The table that follows reports the maximum zone-centre phonon frequency without LO shift, formation energy and volume per atom of 11 crystals of space group Pm, each calculated with PET-OMat-S+D3(BJ) in UPET 0.3.1.

| crystal | max. phonon at Γ, no LO shift (cm⁻¹) | formation energy (eV/atom) | volume per atom (Å³) |
|---|---|---|---|
| AlGa2BN4 | 932.32 | -0.826 | 9.72 |
| Hf3Ge3N8 | 880.79 | -0.807 | 14.34 |
| WMoSe2S2 | 428.39 | -0.797 | 18.71 |
| Mg3Cd3Te4S2 | 359.80 | -0.705 | 30.13 |
| HfSn3Se4S4 | 309.83 | -0.693 | 24.06 |
| In8Se5S3 | 277.12 | -0.529 | 28.32 |
| Cd4TeSe2S | 263.18 | -0.522 | 29.17 |
| Sb8Te3Se9 | 207.43 | -0.217 | 27.81 |
| BiSb3Te3Se3 | 178.70 | -0.215 | 29.50 |
| Sb4Te4SeS | 205.41 | -0.166 | 29.44 |
| Ga2In2Sb2AsP | 307.54 | -0.099 | 27.90 |

Of all the entries, Ga2In2Sb2AsP reaches the highest formation energy, -0.099 eV/atom, whereas AlGa2BN4 shows the lowest, -0.826 eV/atom. There is a broad tendency for the formation energy to be lower in crystals whose maximum zone-centre phonon frequency without LO shift is higher. Compare Ga2In2Sb2AsP with Sb8Te3Se9. The maximum zone-centre phonon frequency without LO shift is higher for Ga2In2Sb2AsP (307.54 cm⁻¹ against 207.43 cm⁻¹), but the formation energy of Ga2In2Sb2AsP is higher (-0.099 eV/atom against -0.217 eV/atom). With an almost equal maximum zone-centre phonon frequency without LO shift, 309.83 cm⁻¹ for HfSn3Se4S4 and 307.54 cm⁻¹ for Ga2In2Sb2AsP, the two crystals still differ clearly in their formation energy: -0.693 eV/atom against -0.099 eV/atom. For the 4 crystals that contain antimony, the mean formation energy comes to -0.174 eV/atom, against -0.697 eV/atom for all others.